The work function and density of states near the Fermi level of films that contain boron

The following table holds the work function and density of states near the Fermi level of 12 films that contain boron. Each value was obtained from a PBE calculation in CP2K. The calculations start from structures relaxed with another method, PBEsol.

```
crystal      crystal structure    film  work function (eV)  DOS within 0.2 eV of the Fermi level (states/eV per atom)
MoB4(110)                 Immm  15.2 Å                 5.0                                                      0.186
FeB(001)                  Pnma   7.9 Å                 4.7                                                      0.595
NiB(001)                  Cmcm   7.4 Å                 5.1                                                      0.333
CoB(001)                  Pnma   5.8 Å                 5.0                                                      0.851
RhB(10-10)           NiAs type   8.7 Å                 4.3                                                      0.227
HfTiB2(100)             Pmn2_1   7.8 Å                 3.8                                                      0.572
FeB4(010)                 Pnnm   5.3 Å                 5.9                                                      0.386
RuB2(100)                 Pmmn   5.7 Å                 5.1                                                      0.360
TaB(001)                  Cmcm   6.3 Å                 3.6                                                      0.362
CoWB(001)                 Pnma   9.8 Å                 4.2                                                      0.637
Fe2B(101)               I4/mcm   8.0 Å                 4.0                                                      0.732
Ti2BC(100)              P2_1/m   8.7 Å                 3.1                                                      0.354
```

Among these crystals, FeB4(010) reaches the largest work function. The crystal with the smallest work function is Ti2BC(100). Within this set, knowing the density of states near the Fermi level of a crystal says little about its work function. With a density of states near the Fermi level of 0.360 states/eV per atom, RuB2(100) is close to Ti2BC(100) at 0.354 states/eV per atom. Its work function of 5.1 eV, however, lies well apart from the 3.1 eV of Ti2BC(100).